The volume per atom, formation energy and band gap of 9 crystals that contain calcium were computed with PBEsol in the unnamed plane-wave code. The table collects the results.

```
crystal	structure	volume per atom (Å³)	formation energy (eV/atom)	band gap (eV)
CaZrF6	Fm-3m	19.26	-3.8464	7.010
BaCaTi2O6	R3m	12.13	-3.1944	2.312
Sr3Ca3Nb2O8	Fmmm	13.59	-2.3576	0.000
SrCa7	P-6m2	42.08	0.0110	0.000
SrCa5Li3Pt3	Cm	27.56	-0.4540	0.000
Ba2CaNb3O9	Cmmm	13.21	-2.9131	0.000
CaCuBi	P6_3/mmc	24.00	-0.4893	0.000
CaZn2Sb2	P-3m1	24.74	-0.4362	0.000
CaMg4Sc	F-43m	25.05	-0.0165	0.000
```

In general, a larger volume per atom goes with a higher formation energy, with some exceptions. For CaZrF6 and Ba2CaNb3O9 the order is not as expected. CaZrF6 has a larger volume per atom (19.26 Å³ against 13.21 Å³) and a lower formation energy (-3.8464 eV/atom against -2.9131 eV/atom). The mean volume per atom is 12.98 Å³ over the 3 crystals that contain oxygen and 27.11 Å³ over the remaining ones. At 42.08 Å³, the volume per atom of SrCa7 is the largest in the set. The volume per atom of BaCaTi2O6 is the smallest, at 12.13 Å³.